## Properties of films with (0001) faces: ionisation energy and electron affinity

The following entries cover 9 films with (0001) faces. Their ionisation energy and electron affinity are calculated values, obtained with r2SCAN in VASP. Structural relaxation had been carried out earlier with PBE.

| crystal | crystal structure | film | ionisation energy (eV) | electron affinity (eV) |
|---|---|---|---|---|
| MgSiO3(0001) | R-3 | 9.2 Å | 5.41 | 0.678 |
| NaLi2Bi(0001) | – | 8 Å, Na at the surface | 1.89 | 1.515 |
| K3P(0001) | P6_3/mmc | 20.3 Å | 2.06 | 1.547 |
| Li3Sb(0001) | P6_3/mmc | 16.7 Å | 3.24 | 2.174 |
| SiGe(0001) | R-3m | 12.9 Å, H-capped | 4.79 | 3.539 |
| GeSn(0001) | R-3m | 14.4 Å, H-capped | 4.65 | 4.540 |
| Ge3N4(0001) | P6_3/m | 7.8 Å | 6.19 | 5.165 |
| Ge3Br(0001) | – | 10 Å, H-capped, Br at the surface | 5.64 | 5.441 |
| In2S3(0001) | R-3c | 11.9 Å | 7.11 | 5.860 |

A higher ionisation energy generally goes with a larger electron affinity in this table, with some exceptions. One exception is MgSiO3(0001): its ionisation energy of 5.41 eV is higher than the 3.24 eV of Li3Sb(0001), but its electron affinity, 0.678 eV, is smaller than that of Li3Sb(0001), 2.174 eV. At one end of the range stands In2S3(0001), with an ionisation energy of 7.11 eV. At the other stands NaLi2Bi(0001), with 1.89 eV.